Tabulated net spin moment per atom and degree of spin polarisation near the Fermi level of crystals of space group P2_1

The following table contains calculated values of the net spin moment per atom and degree of spin polarisation near the Fermi level for 6 crystals of space group P2_1. The calculations were performed in CP2K 2026.2 with LDA. The geometries were taken from an earlier relaxation with PBEsol.

```json
[
  {"crystal": "FeMoSi2", "net moment per atom (μB)": 0.1, "degree of spin polarisation (%)": 3},
  {"crystal": "Fe2SiGe", "net moment per atom (μB)": 0.5, "degree of spin polarisation (%)": 68},
  {"crystal": "CrFeSiGe", "net moment per atom (μB)": 0.4, "degree of spin polarisation (%)": 25},
  {"crystal": "MnGaFeAs", "net moment per atom (μB)": 0.8, "degree of spin polarisation (%)": 58},
  {"crystal": "CrMoSi2", "net moment per atom (μB)": 0.3, "degree of spin polarisation (%)": 15},
  {"crystal": "MnFeGe2", "net moment per atom (μB)": 0.8, "degree of spin polarisation (%)": 64}
]
```

In general, crystals with a larger net spin moment per atom also have a higher degree of spin polarisation near the Fermi level, although the relation is not strict. The tendency is not followed by MnGaFeAs and Fe2SiGe. Here MnGaFeAs has the larger net spin moment per atom, 0.8 μB compared with 0.5 μB, while its degree of spin polarisation near the Fermi level of 58 % is lower than the value of 68 % for Fe2SiGe.

Separating the 3 crystals that contain germanium from the rest gives mean degrees of spin polarisation near the Fermi level of 52 % and 25 %, respectively. The highest degree of spin polarisation near the Fermi level in the table belongs to Fe2SiGe (68 %). The lowest belongs to FeMoSi2 (3 %).